## Computed minimum direct gaps for crystals that contain oxygen

Calculations with r2SCAN+SOC in VASP yield the minimum direct gaps of the 9 crystals that contain oxygen in the table. The geometries come from an earlier relaxation with PBEsol. Only the mean atomic mass is taken directly from the formula.

```
crystal,structure,mean atomic mass (u),minimum direct gap (eV)
SiO2,I4_1/amd,20.03,7.72
SiO2,I-42d,20.03,6.43
GeO2,I-42d,34.88,4.71
SrHfO3,cubic perovskite,62.82,4.46
SrZrO3,cubic perovskite,45.37,4.14
TiO2,Fd-3m,26.62,3.75
SrSnO3,cubic perovskite,50.87,2.94
CuScO2,P6_3/mmc,35.12,2.61
BiSbO4,Cmmm,65.79,2.19
```

- On the whole, the minimum direct gap falls as the mean atomic mass rises, though not in every case.
- A counterexample is SrHfO3, whose mean atomic mass of 62.82 u is higher than the 35.12 u of CuScO2, while its minimum direct gap, 4.46 eV, is larger than the 2.61 eV found for CuScO2.
- The minimum direct gap of SiO2 (I4_1/amd), 7.72 eV, is the largest in the table, and that of BiSbO4, 2.19 eV, is the smallest.